I calculated the defect formation energy and maximum gap near the Fermi level of 10 point defects in crystals that contain aluminium with PBEsol, running VASP 6.6.1, and set out the values in the table below.

| crystal | crystal structure | defect | defect formation energy (eV) | max. gap near the Fermi level (eV) |
|---|---|---|---|---|
| Al2GaIn2P5 | Cm | P-on-In antisite (site 2 of 2), cell of 30 atoms | 2.058 | 0.68 |
| AlIn3O6 | R3 | Li interstitial, cell of 41 atoms | -0.260 | 1.72 |
| AlInAsP | P3m1 | Al-on-In antisite, cell of 36 atoms | -0.750 | 0.90 |
| Al4GaAs5 | Imm2 | As vacancy (next to 2 Al and 2 Ga), cell of 29 atoms | 3.612 | 0.55 |
| Sc2AlInO6 | R3 | Sc interstitial, cell of 41 atoms | 1.835 | 2.41 |
| AlGa3O6 | Cm | Ga-on-Al antisite, cell of 40 atoms | 2.921 | 2.59 |
| Al3Ga2As5 | R3m | Al-on-Ga antisite (site 1 of 2), cell of 30 atoms | -0.247 | 1.05 |
| AlIn3N4 | P-43m | N vacancy, cell of 31 atoms | 2.025 | 1.41 |
| Al2AsP | P3m1 | As vacancy, cell of 35 atoms | 3.623 | 0.90 |
| AlGaO3 | R3c | Al vacancy, cell of 39 atoms | 12.381 | 3.61 |

The defect formation energy gives little indication of the maximum gap near the Fermi level here. The two do not appear to be related in any clear way. The largest maximum gap near the Fermi level in the table belongs to the Al vacancy in AlGaO3 and the smallest to the As vacancy in Al4GaAs5. If I take only the 4 crystals that contain oxygen, the mean maximum gap near the Fermi level comes to 2.58 eV. The remaining crystals give a mean of 0.92 eV.